A table of maximum atomic spin moments for crystals of space group P4/nmm

We calculated the maximum atomic spin moments of 8 crystals of space group P4/nmm with PBE in SIESTA and list the results below. The mean atomic mass is not a calculated result but follows directly from the chemical formula.

```
crystal  mean atomic mass (u)  max. spin moment of an atom (μB)
Fe2Sb                    77.8                              2.43
Mn2Sb                    77.2                              3.51
FeNi                     57.3                              2.60
BaCrS2                   63.4                              3.74
LiLaVO4                  37.3                              0.89
LaCrSbO                  82.2                              2.75
BaCoS2                   65.1                              0.37
MnFeAs                   61.9                              3.46
```

Knowing the mean atomic mass of a crystal in this set says little about its maximum atomic spin moment.